Point defects in crystals that contain titanium compared by defect formation energy and maximum gap near the Fermi level

This table contains calculated values of defect formation energy and maximum gap near the Fermi level for 14 point defects in crystals that contain titanium. All calculations were done in GPAW using PBE.

\begin{tabular}{lrrrr}
\hline
crystal & crystal structure & defect & defect formation energy (eV) & max. gap near the Fermi level (eV) \\
\hline
TiMoBi2O8 & C2 & Ti-on-Bi antisite (site 2 of 2), cell of 24 atoms & -2.943 & 1.73 \\
Ti2BrN2Cl & – & Cl-on-Br antisite, sheet, cell of 24 atoms & -0.435 & 0.60 \\
TiO2 & Pnma & O vacancy (2-fold site), cell of 23 atoms & 1.254 & 2.75 \\
BaTiO3 & Amm2 & O interstitial, cell of 31 atoms & 1.581 & 2.31 \\
TiSiC2 & P3m1 & C interstitial, cell of 37 atoms & 1.922 & 0.31 \\
Zr2HfTiO8 & I-42m & Hf interstitial, cell of 25 atoms & 2.934 & 2.44 \\
TiGeO4 & Cmmm & O vacancy (next to 2 Ge and 1 Ti), cell of 23 atoms & 3.997 & 0.44 \\
HfTi2GeO8 & P2/m & Ge-on-Ti antisite, cell of 24 atoms & 4.435 & 1.74 \\
ZrTiPb2O6 & P4mm & O vacancy (next to 1 Zr), cell of 29 atoms & 4.820 & 1.22 \\
BaSrTi2O6 & I4mm & O vacancy (6-fold site), cell of 39 atoms & 5.060 & 2.04 \\
Hf2TiSiO8 & Cmm2 & O vacancy (site 3 of 4), cell of 23 atoms & 5.686 & 2.40 \\
ZrHfTi2O8 & I-4m2 & O vacancy (site 2 of 2), cell of 35 atoms & 5.745 & 2.70 \\
Ba2TiO4 & I4/mmm & Ba vacancy, cell of 34 atoms & 7.421 & 1.92 \\
SrTiO3 & cubic perovskite & Sr vacancy, cell of 34 atoms & 8.300 & 1.84 \\
\hline
\end{tabular}

Of all crystals in the table, the O vacancy in TiO2 has the largest maximum gap near the Fermi level, at 2.75 eV. The C interstitial in TiSiC2 has the smallest, at 0.31 eV. No clear relation between the defect formation energy and the maximum gap near the Fermi level can be seen in this table. Averaged over the 4 crystals that contain hafnium, the maximum gap near the Fermi level is 2.32 eV, compared with 1.52 eV for the remaining crystals. The defects are neutral, and their energies are for atoms exchanged with the pure elements.